## Computed maximum atomic spin moment and volume per atom of crystals of space group Cm that contain oxygen

The maximum atomic spin moment and volume per atom given here for 11 crystals of space group Cm that contain oxygen came from PBEsol calculations run in VASP.

```
crystal,max. spin moment of an atom (μB),volume per atom (Å³)
HfV3O8,1.15,11.91
MnCuSO,3.67,12.86
TiNb2VO8,1.63,12.53
Mg2ZnCd2CuO6,0.57,13.07
Mn2WSiO7,4.38,12.53
LiTiV2O6,1.45,10.31
Mn3TlAuO8,2.68,11.41
LaTi2RuO6,2.56,11.75
Mg3MnZnCdO6,4.30,12.71
CaMgMn3O8,2.75,10.69
NbVMn2O7,4.27,12.97
```

At the two ends of the range of maximum atomic spin moment stood Mn2WSiO7 with 4.38 μB and Mg2ZnCd2CuO6 with 0.57 μB. The volume per atom and the maximum atomic spin moment showed no clear relation in this table. Although Mg2ZnCd2CuO6 and NbVMn2O7 were close in volume per atom, at 13.07 Å³ and 12.97 Å³, their maximum atomic spin moments of 0.57 μB and 4.27 μB were clearly apart. The 6 crystals that contain manganese had a mean maximum atomic spin moment of 3.67 μB, the others one of 1.47 μB.